I calculated the density of states near the Fermi level, mean nearest-neighbour distance and maximum zone-centre phonon frequency without LO shift of 9 crystals that contain antimony with PBE+D3. The program used was CP2K. The results are collected in the table.

| crystal | structure | DOS within 0.2 eV of the Fermi level (states/eV per atom) | mean nearest-neighbour distance (Å) | max. phonon at Γ, no LO shift (cm⁻¹) |
|---|---|---|---|---|
| BaSb2 | P6/mmm | 0.57 | 3.2598 | 95 |
| GeSn2Sb | Cm | 0.48 | 2.8617 | 151 |
| Ga2InSbP2 | P3m1 | 0.14 | 2.4946 | 328 |
| LiAg2Sb | Heusler | 0.12 | 2.8984 | 233 |
| Bi4Sb | I4/mmm | 0.62 | 3.3559 | 76 |
| In2Ag4SnSb | Pmm2 | 0.39 | 2.9242 | 155 |
| Ga2InSbN2 | P3m1 | 0.23 | 2.1427 | 616 |
| AgSb | WC type | 0.40 | 3.0220 | 130 |
| Al2Ga3Sb3N2 | Imm2 | 0.15 | 2.1789 | 681 |

In most cases, a higher maximum zone-centre phonon frequency without LO shift goes with a lower density of states near the Fermi level. One exception can be seen when Ga2InSbN2 is compared with LiAg2Sb. Ga2InSbN2 has the higher maximum zone-centre phonon frequency without LO shift, 616 cm⁻¹ against 233 cm⁻¹. But its density of states near the Fermi level is higher, 0.23 states/eV per atom against 0.12 states/eV per atom. The mean density of states near the Fermi level differs between two groups. It is 0.17 states/eV per atom for the 3 crystals that contain gallium. It is 0.43 states/eV per atom for the others. The highest density of states near the Fermi level in the table belongs to Bi4Sb (0.62 states/eV per atom). The lowest density of states near the Fermi level belongs to LiAg2Sb (0.12 states/eV per atom).